**Computed Fermi velocity and density of states near the Fermi level of crystals of three elements**

The table lists Fermi velocity and density of states near the Fermi level for 15 crystals of three elements. We compute every value with vdW-DF-C09, running SIESTA.

\begin{tabular}{lrr}
\hline
crystal & mean Fermi velocity (×10⁵ m/s) & DOS within 0.2 eV of the Fermi level (states/eV per atom) \\
\hline
CdSnS2 (P4/mmm) & 6.75 & 0.18 \\
GaHgSe2 (R-3m) & 11.92 & 0.19 \\
BSbN2 (R3m) & 5.00 & 0.24 \\
CdSnSb2 (P3m1) & 3.31 & 0.25 \\
BSbP2 (P3m1) & 11.78 & 0.25 \\
InCuAg2 (P4/mmm) & 11.63 & 0.29 \\
Li2InAg (F-43m) & 10.47 & 0.32 \\
TaVC (P3m1) & 2.69 & 0.38 \\
TiNbGe2 (Cmmm) & 4.09 & 0.52 \\
LiVO2 (R-3m) & 2.85 & 0.53 \\
ZrHfB2 (P4/mmm) & 6.59 & 0.56 \\
HfTiC (R3m) & 3.29 & 0.57 \\
TiNi2Sn (Heusler) & 3.10 & 0.66 \\
TiAlNi2 (Heusler) & 3.12 & 0.85 \\
Fe2GeP (P-6m2) & 2.10 & 0.97 \\
\hline
\end{tabular}

Fermi velocity and density of states near the Fermi level tend to pull in opposite directions here: a higher Fermi velocity usually comes with a lower density of states near the Fermi level. Compare HfTiC with TaVC. With 3.29 ×10⁵ m/s against 2.69 ×10⁵ m/s, HfTiC has the higher Fermi velocity, yet its density of states near the Fermi level of 0.57 states/eV per atom comes out higher than the 0.38 states/eV per atom we find for TaVC. The Fermi velocity doesn't separate CdSnSb2 from HfTiC (3.31 ×10⁵ m/s against 3.29 ×10⁵ m/s), but the density of states near the Fermi level does: 0.25 states/eV per atom against 0.57 states/eV per atom.